With PySCF, the minimum direct gaps were computed at the PBE+D3 level for 7 crystals of three elements, which are collected in the following table. These calculations were performed on structures that had already been relaxed at the PBEsol level. No calculation is required for the mean atomic mass, which is fixed by the formula.

```
crystal           mean atomic mass (u)  minimum direct gap (eV)
SrCd2As2 (P-3m1)                 92.46                    0.265
Al3SbAs2 (P3m1)                  58.76                    0.731
Al2SbAs (P-4m2)                  62.66                    0.811
BaSeS3 (P2_1/m)                  62.50                    0.812
KIO3 (R3m)                       42.80                    1.688
AlInP2 (P-4m2)                   50.94                    1.800
LiInS2 (R3m)                     46.47                    2.027
```

A tendency is seen for the mean atomic mass to be lower where the minimum direct gap is larger. Against this tendency, the mean atomic mass of Al2SbAs (62.66 u) is higher than that of Al3SbAs2 (58.76 u), even though the minimum direct gap of Al2SbAs (0.811 eV) is larger than that of Al3SbAs2 (0.731 eV).